Crystals that contain barium and their elastic constant C12, volume per atom, Poisson's ratio and shear modulus

This table collects elastic constant C12, volume per atom, Poisson's ratio and shear modulus for 8 crystals that contain barium, each calculated with PBEsol in GPAW 26.7.0.

| crystal | C12 (GPa) | volume per atom (Å³) | Poisson's ratio | shear modulus (GPa) |
|---|---|---|---|---|
| BaB6 (Pm-3m) | 29 | 10.956 | 0.1577 | 134.06 |
| BaLiAs (P6_3/mmc) | 17 | 26.636 | 0.1999 | 29.08 |
| BaAgBi (P6_3/mmc) | 36 | 32.102 | 0.2417 | 25.43 |
| Ba2CaMoO6 (Fm-3m) | 63 | 14.563 | 0.2709 | 66.15 |
| BaZr2PbO6 (P4/mmm) | 91 | 14.365 | 0.2734 | 87.19 |
| BaSiF6 (R-3m) | 42 | 13.088 | 0.2910 | 29.99 |
| BaGeF6 (R-3m) | 41 | 13.836 | 0.3019 | 26.05 |
| BaCl2 (fluorite) | 23 | 31.692 | 0.3299 | 13.03 |

On the whole, shear modulus runs against volume per atom: where the volume per atom is larger, the shear modulus tends to be lower. Ba2CaMoO6 and BaGeF6 go against this: Ba2CaMoO6 has the larger volume per atom of the two (14.563 Å³ against 13.836 Å³), yet its shear modulus is higher, 66.15 GPa against 26.05 GPa. Likewise, BaZr2PbO6 has a larger volume per atom than BaSiF6, 14.365 Å³ compared with 13.088 Å³, while its shear modulus is higher, with 87.19 GPa for BaZr2PbO6 and 29.99 GPa for BaSiF6.